Calculations with HSE06 in VASP 6.6.1 were carried out for 19 crystals of four elements. The table gives the resulting minimum direct gaps. The crystal structures were relaxed beforehand with PBEsol. The mean atomic mass listed in the table is not a calculated result. It follows directly from the chemical formula.

| crystal | structure | minimum direct gap (eV) | mean atomic mass (u) |
|---|---|---|---|
| AlGa2BAs4 | P3m1 | 0.60 | 59.62 |
| AlTlAsP | P3m1 | 0.84 | 84.31 |
| NaLiAs2Se4 | Cm | 0.93 | 61.96 |
| Al2GaIn3Sb6 | P-4m2 | 1.03 | 99.89 |
| Al2InSb2As | I-4m2 | 1.15 | 81.20 |
| BeCd5Se3S3 | P3m1 | 1.69 | 75.35 |
| CaZrAu2S4 | Pc | 2.14 | 81.69 |
| ZnCd5SeS5 | P2 | 2.18 | 72.23 |
| Zn3Cd2SeS4 | R3m | 2.41 | 62.82 |
| VInCd2O6 | C2/m | 2.62 | 48.66 |
| ZnSiCS | R3m | 3.05 | 34.38 |
| ScAl3In2N6 | P31m | 3.49 | 36.63 |
| AgH2ClO | Cmcm | 3.61 | 32.27 |
| Ca2ZrHfO6 | Fm-3m | 5.10 | 44.59 |
| HfSiGe2O8 | P3m1 | 5.12 | 39.99 |
| SrLaInO4 | I4mm | 5.21 | 57.91 |
| SrHfAl2O6 | R32 | 5.28 | 41.61 |
| KLaHf2O6 | Pmm2 | 5.39 | 63.10 |
| LiH2ClO | Cmcm | 7.18 | 12.08 |

There is a general tendency for the mean atomic mass to be lower in crystals whose minimum direct gap is larger. Comparing KLaHf2O6 with ZnSiCS gives a counterexample. The minimum direct gap is larger for KLaHf2O6 (5.39 eV against 3.05 eV), while the mean atomic mass is higher (63.10 u against 34.38 u). Averaged over the 8 crystals that contain oxygen, the minimum direct gap is 4.94 eV. For the others the average is 1.77 eV.